## Distance to the site's neighbours, density of states near the Fermi level and change in volume per atom for a set of point defects in crystals that contain cobalt

The table lists the distance to the site's neighbours, density of states near the Fermi level and change in volume per atom of 10 point defects in crystals that contain cobalt, calculated with r2SCAN in VASP.

```
crystal     crystal structure                      defect  mean distance to neighbours (Å)  DOS within 0.4 eV of the Fermi level (states/eV per atom)  change in volume (%)
LiCo6P4                 P-6m2                      25% Te                            2.456                                                       0.62                10.646
MnCo                CsCl type  Pt-doped, cell of 32 atoms                            2.552                                                       0.75                 2.127
MnCo2Ge               Heusler  Re-doped, cell of 32 atoms                            2.472                                                       0.34                 1.540
FeCo2Si               Heusler  Rh-doped, cell of 32 atoms                            2.488                                                       0.41                 1.485
CoPtO2                   R-3m                    14.3% Ag                            2.098                                                       0.16                 0.934
CoNi2Si6               I4/mmm  Ga-doped, cell of 36 atoms                            2.372                                                       0.16                 0.470
CoNiPt2Si2                R3m                    12.5% Zn                            2.444                                                       0.55                 0.451
ZrGaCo2               Heusler  Al-doped, cell of 32 atoms                            2.595                                                       0.47                 0.120
Co3S4                   Fd-3m                     12.5% P                            2.214                                                       0.66                −0.146
ZrCo2             cubic Laves                    12.5% Nb                            2.830                                                       1.22                −0.881
```

Within this table, the density of states near the Fermi level cannot be inferred from the change in volume per atom. The two show no clear trend. LiCo6P4 with 25% Te has the largest change in volume per atom of all entries, 10.646 %, while ZrCo2 with 12.5% Nb has the smallest change in volume per atom, −0.881 %.